For 11 films that contain indium we computed the minimum direct gap and ionisation energy with RPBE in SIESTA 5.4.2, and the results are collected in the table. The crystal structures were relaxed beforehand with PBEsol, a different method from the one used for these values.

| crystal | crystal structure | film | minimum direct gap (eV) | ionisation energy (eV) |
|---|---|---|---|---|
| Ga4InSb5(11-20) | R3m | 4.4 Å | 1.45 | 4.6 |
| GaInAs2(11-20) | R3m | 6.2 Å | 0.71 | 4.8 |
| AlInSbP(11-20) | R3m | 10.5 Å | 0.83 | 4.4 |
| AlIn2Cu3O6(100) | C2/m | 10.1 Å | 0.80 | 4.7 |
| YSc2InN4(100) | I4/mmm | 7.0 Å | 1.08 | 3.3 |
| GaInN2(100) | Pmn2_1 | 10.0 Å | 1.02 | 5.2 |
| AlIn3P4(11-20) | P3m1 | 8.1 Å | 2.00 | 5.3 |
| In4AsP2N(11-20) | R3m | 4.0 Å | 1.80 | 5.2 |
| ScInN2(010) | Pna2_1 | 3.5 Å | 2.02 | 4.1 |
| AlGa3In2As6(10-10) | P31m | 6.1 Å | 1.31 | 4.9 |
| Y2AlInN4(11-20) | P3m1 | 5.4 Å | 1.10 | 3.4 |

For this set of crystals there is no obvious connection between the ionisation energy and the minimum direct gap. The largest minimum direct gap belongs to ScInN2(010) (2.02 eV), the smallest minimum direct gap to GaInAs2(11-20) (0.71 eV).